Computed mean nearest-neighbour distance and density in a set of crystals of space group I4/mmm

The table below lists mean nearest-neighbour distance and density for 12 crystals of space group I4/mmm, calculated with rSCAN in VASP. The column for mean atomic mass is obtained from the formula of each crystal and not from the calculations.

```
crystal,mean nearest-neighbour distance (Å),mean atomic mass (u),density (g/cm³)
Sc2SeO2,2.28,40.18,4.52
NdAu2Si2,2.61,118.87,10.35
NdAu2Ge2,2.70,136.69,10.97
BaPd2As2,2.75,100.00,7.78
BaRu2As2,2.63,97.86,7.56
TaW2,2.75,182.88,18.55
InO,2.20,65.41,5.95
NdAu2Sn2,2.90,155.12,10.51
AlO,1.91,21.49,2.82
Al3In,2.94,48.94,4.38
AlIn3,3.18,92.86,6.41
CaPd2As2,2.65,80.55,7.07
```

In general, the density is higher where the mean atomic mass is higher. Compared with NdAu2Ge2, NdAu2Sn2 has a higher mean atomic mass, 155.12 u against 136.69 u. Its density, however, is lower: 10.51 g/cm³ against 10.97 g/cm³. The volume per atom accounts for the density of NdAu2Sn2 falling below that of NdAu2Ge2 despite its heavier atoms: 24.500 Å³ for NdAu2Sn2, against 20.685 Å³. As density equals mean atomic mass divided by volume per atom, the extra room more than offsets the additional mass.